**Calculated maximum zone-centre phonon frequency without LO shift, density and mean nearest-neighbour distance of crystals that contain cobalt**

For 8 crystals that contain cobalt, the maximum zone-centre phonon frequency without LO shift, density and mean nearest-neighbour distance given below were calculated with PET-MAD-S 1.6 in UPET 0.3.1. The column of mean atomic mass is fixed by the composition and does not depend on the calculations.

| crystal | max. phonon at Γ, no LO shift (cm⁻¹) | density (g/cm³) | mean atomic mass (u) | mean nearest-neighbour distance (Å) |
|---|---|---|---|---|
| Na2AlCoO4 (C2/m) | 617 | 4.370 | 24 | 2.0188 |
| Co2BrN (P-4m2) | 660 | 6.332 | 53 | 1.9789 |
| CoCuSeO (R3m) | 660 | 6.478 | 54 | 1.9889 |
| Co2PdPbO4 (P2/m) | 624 | 9.038 | 62 | 1.9749 |
| CoGe (P2_13) | 294 | 9.163 | 66 | 2.3466 |
| GaCo (CsCl type) | 244 | 9.342 | 64 | 2.4582 |
| Co2PdPtO4 (P2/m) | 720 | 9.803 | 60 | 1.9183 |
| CoPtSeO (R3m) | 623 | 10.628 | 87 | 2.0632 |

GaCo has the largest mean nearest-neighbour distance in the table, at 2.4582 Å, and Co2PdPtO4 the smallest, at 1.9183 Å. Crystals with a larger mean nearest-neighbour distance tend to have a lower maximum zone-centre phonon frequency without LO shift. CoCuSeO is an exception: its mean nearest-neighbour distance is larger than that of Co2PdPbO4 (1.9889 Å against 1.9749 Å), yet its maximum zone-centre phonon frequency without LO shift is higher (660 cm⁻¹ against 624 cm⁻¹). Some of the crystals considered exist only on paper, and calculations of this kind cannot show whether all of them can be made.